The following table gives calculated minimum optical phonon frequency and volume per atom for 7 crystals that contain mercury. The calculations used r2SCAN and were carried out with VASP 6.6.1.

```
crystal	min. optical phonon at Γ (cm⁻¹)	volume per atom (Å³)
MnHgSi (half-Heusler)	161	20.273
InHg (R-3m)	62	25.977
Cd3HgTeSe3 (P3m1)	19	30.570
HgS (P3_221)	36	25.409
Hg2TeS (R3m)	16	30.751
NiHg4 (Im-3m)	36	22.680
MgHgS2 (R-3m)	82	24.081
```

The minimum optical phonon frequency and the volume per atom broadly move in opposite directions: where the minimum optical phonon frequency is higher, the volume per atom is usually smaller. InHg and NiHg4 run against the tendency: with a minimum optical phonon frequency of 62 cm⁻¹ against 36 cm⁻¹, InHg has the higher minimum optical phonon frequency, whereas its volume per atom, 25.977 Å³ against 22.680 Å³, is larger. Within the table, the volume per atom is largest for Hg2TeS, at 30.751 Å³, and smallest for MnHgSi, at 20.273 Å³.